Films that contain silicon and their electron affinity and ionisation energy

The table holds calculated electron affinity and ionisation energy. It covers 10 films that contain silicon. The calculations used PBE in GPAW. A relaxation with PBEsol preceded these calculations.

<table>
<tr><th>crystal</th><th>crystal structure</th><th>film</th><th>electron affinity (eV)</th><th>ionisation energy (eV)</th></tr>
<tr><td>MgSiN2(100)</td><td>Pna2_1</td><td>13.2 Å</td><td>2.50</td><td>4.796</td></tr>
<tr><td>Si2GeC(11-20)</td><td>P3m1</td><td>6.8 Å</td><td>4.27</td><td>4.373</td></tr>
<tr><td>Si2GeSn(11-20)</td><td>R3m</td><td>8.1 Å, H-capped</td><td>3.46</td><td>4.576</td></tr>
<tr><td>Y2Si3N4O3(100)</td><td>P-42_1m</td><td>7.6 Å</td><td>2.99</td><td>4.396</td></tr>
<tr><td>CdSiP2(11-20)</td><td>–</td><td>8 Å, P at the surface</td><td>4.62</td><td>5.145</td></tr>
<tr><td>Si3GeSn2(010)</td><td>Imm2</td><td>8.3 Å, H-capped</td><td>3.72</td><td>4.414</td></tr>
<tr><td>SiGeN2O(010)</td><td>Cc</td><td>11.3 Å</td><td>4.08</td><td>6.593</td></tr>
<tr><td>Si3GeC2(100)</td><td>Imm2</td><td>6.4 Å</td><td>4.69</td><td>5.039</td></tr>
<tr><td>TiSiO4(100)</td><td>Cmmm</td><td>12.5 Å</td><td>6.26</td><td>7.564</td></tr>
<tr><td>LaTaSi2O8(100)</td><td>I-4m2</td><td>3.4 Å</td><td>4.81</td><td>6.667</td></tr>
</table>

- Of all entries, TiSiO4(100) has the largest electron affinity: 6.26 eV. At the other end is MgSiN2(100), with 2.50 eV.
- The ionisation energy and the electron affinity tend to rise together. A higher ionisation energy usually comes with a larger electron affinity.
- Compare MgSiN2(100) and Si2GeC(11-20). The ionisation energy of MgSiN2(100) is higher: 4.796 eV against 4.373 eV. But its electron affinity is smaller: 2.50 eV against 4.27 eV.
- Likewise, the ionisation energy of SiGeN2O(010), 6.593 eV, is higher than that of Si3GeC2(100), 5.039 eV. The electron affinity of SiGeN2O(010) is smaller, however: 4.08 eV compared with 4.69 eV.
- The mean electron affinity is 3.19 eV for the 3 crystals that contain nitrogen, and 4.55 eV for the rest.